On the change in volume per atom and distance to the site's neighbours of point defects in crystals that contain silicon

For 10 point defects in crystals that contain silicon I calculated the change in volume per atom and distance to the site's neighbours with r2SCAN+D3(BJ), using GPAW, and the following table sets out the results.

```json
[
  {"crystal": "CaSi", "crystal structure": "Cmcm", "defect": "25% Sb", "change in volume (%)": 6.0, "mean distance to neighbours (Å)": 2.8001},
  {"crystal": "SiO2", "crystal structure": "I4/mcm", "defect": "Sb-doped, cell of 24 atoms", "change in volume (%)": 3.9, "mean distance to neighbours (Å)": 2.0094},
  {"crystal": "SiSe2", "crystal structure": "P2_1/c", "defect": "6.25% Cl", "change in volume (%)": 1.9, "mean distance to neighbours (Å)": 2.6302},
  {"crystal": "SiSn", "crystal structure": "P3m1", "defect": "16.7% Al", "change in volume (%)": 1.6, "mean distance to neighbours (Å)": 2.6703},
  {"crystal": "SiH", "crystal structure": "P-3m1", "defect": "Al-doped, cell of 36 atoms", "change in volume (%)": 1.5, "mean distance to neighbours (Å)": 1.5857},
  {"crystal": "SiC", "crystal structure": "rock salt", "defect": "12.5% Al", "change in volume (%)": 1.2, "mean distance to neighbours (Å)": 2.0627},
  {"crystal": "Si4GeC5", "crystal structure": "I-4m2", "defect": "Ga-doped, cell of 50 atoms", "change in volume (%)": 0.3, "mean distance to neighbours (Å)": 2.0117},
  {"crystal": "InSiTe3", "crystal structure": "P-31m", "defect": "Sn-doped, cell of 30 atoms", "change in volume (%)": 0.2, "mean distance to neighbours (Å)": 3.0632},
  {"crystal": "SiGeSn2", "crystal structure": "P3m1", "defect": "25% In", "change in volume (%)": -1.6, "mean distance to neighbours (Å)": 2.7537},
  {"crystal": "Si4GeC3", "crystal structure": "P-43m", "defect": "25% P", "change in volume (%)": -2.2, "mean distance to neighbours (Å)": 1.9747}
]
```

A plot of distance to the site's neighbours against change in volume per atom for these crystals would show no clear trend.